**Change in volume per atom and maximum gap near the Fermi level of point defects in crystals that contain sulfur**

Collected below are 17 point defects in crystals that contain sulfur and their change in volume per atom and maximum gap near the Fermi level, each value the result of a PBEsol calculation in Quantum ESPRESSO.

| crystal | crystal structure | defect | change in volume (%) | max. gap near the Fermi level (eV) |
|---|---|---|---|---|
| ZnHgS2 | P3m1 | Li-doped, cell of 36 atoms | -2.070 | 0.67 |
| LiCSN | P6_3mc | 12.5% O | -0.717 | 3.51 |
| Cd3HgS4 | P-43m | Ga-doped, cell of 32 atoms | -0.572 | 0.58 |
| MgCd4Se4S | Imm2 | 12.5% As | -0.238 | 0.57 |
| Tl3AsS3 | R3m | Si-doped, cell of 28 atoms | -0.185 | 0.66 |
| CsCSN | Pnma | 25% B | -0.163 | 3.72 |
| NaCrS2 | R-3m | Cl-doped, −3% biaxial strain in the (0001) plane, cell of 28 atoms | -0.091 | 0.51 |
| Zn5CdS6 | P3m1 | As-doped, cell of 36 atoms | 0.470 | 1.43 |
| Bi2SO2 | I4/mmm | N-doped, cell of 25 atoms | 0.595 | 0.85 |
| Cd2SeS | P3m1 | Te-doped, cell of 36 atoms | 1.155 | 0.33 |
| CoSbS | P2_13 | 25% Ni | 1.470 | 0.37 |
| Sc2CdS4 | spinel | Ca-doped, cell of 28 atoms | 1.694 | 1.21 |
| AlInS3 | R32 | Hg-doped, cell of 30 atoms | 2.145 | 1.13 |
| Cd4TeS3 | P-43m | Br-doped, cell of 32 atoms | 2.375 | 0.59 |
| ZrHfSi2S2 | P4mm | Sn-doped, cell of 24 atoms | 2.465 | 0.24 |
| Be3CdSe3S | R3m | I-doped, cell of 32 atoms | 3.011 | 2.47 |
| HfSO | P2_13 | Cl-doped, cell of 24 atoms | 4.706 | 2.34 |

Looking at change in volume per atom alone, Cl-doped HfSO leads with 4.706 %, and Li-doped ZnHgS2 trails with -2.070 %. In this table, change in volume per atom and maximum gap near the Fermi level show no clear relation to each other.